### Results for crystals of space group P4mm that contain carbon: formation energy, maximum zone-centre phonon frequency without LO shift and lattice parameter a

Below are the formation energy, maximum zone-centre phonon frequency without LO shift and lattice parameter a of 7 crystals of space group P4mm that contain carbon. All values were calculated with PET-OMat-S in UPET.

```
crystal      formation energy (eV/atom)  max. phonon at Γ, no LO shift (cm⁻¹)  a (Å)
MgNbOs2C4                         0.502                                  1186   3.67
La3Ti3Al2C2                      -0.188                                   647   4.57
SrV2C2                           -0.149                                   693   3.88
Mg2Co3Ni3C2                      -0.130                                   698   3.79
MgV2C2                            0.000                                   616   3.76
CaV2C2                           -0.166                                   686   3.83
BaV2C2                           -0.121                                   675   3.87
```

The smallest lattice parameter a in the table belonged to MgNbOs2C4 (3.67 Å), the largest to La3Ti3Al2C2 (4.57 Å). On the whole, the lattice parameter a fell as the formation energy rose, though not in every case. A counterexample was SrV2C2 compared with CaV2C2. Its formation energy of -0.149 eV/atom exceeded the -0.166 eV/atom of CaV2C2, but its lattice parameter a of 3.88 Å was larger than the 3.83 Å of CaV2C2. Taken as a group, the 3 crystals that contain magnesium averaged 3.74 Å in lattice parameter a, the remaining ones 4.04 Å.